### Calculated effective hole mass, band gap and effective electron mass of sheets that contain oxygen

For 8 sheets that contain oxygen, effective hole mass, band gap and effective electron mass were computed at the rev-vdW-DF2 level using Quantum ESPRESSO and are summarized in the table.

```
crystal           form  hole mass (mₑ)  band gap (eV)  electron mass (mₑ)
BiIO          2 layers           0.503           1.45                0.18
WMo3O12   single layer           1.199           1.12                0.30
Tl4O3         2 layers           0.745           0.95                0.34
LiSbO2        3 layers           0.730           0.98                0.36
As3H5O10  single layer           4.006           3.32                0.71
GeSiO3        2 layers           1.018           3.25                1.05
V2Sn3O8       3 layers           1.232           2.07                2.59
PbC2O4        2 layers           1.895           2.90                4.37
```

As3H5O10 has the largest band gap in the table (3.32 eV), and Tl4O3 has the smallest band gap (0.95 eV). A larger effective hole mass is mostly accompanied by a larger band gap. For Tl4O3 and BiIO the trend does not hold: Tl4O3 has the larger effective hole mass (0.745 mₑ, 0.503 mₑ for BiIO), and its band gap of 0.95 eV is smaller than the 1.45 eV of BiIO. A further deviation occurs for V2Sn3O8 and GeSiO3. With effective hole mass values of 1.232 mₑ and 1.018 mₑ, V2Sn3O8 has the larger effective hole mass, yet its band gap (2.07 eV) is smaller than that of GeSiO3 (3.25 eV).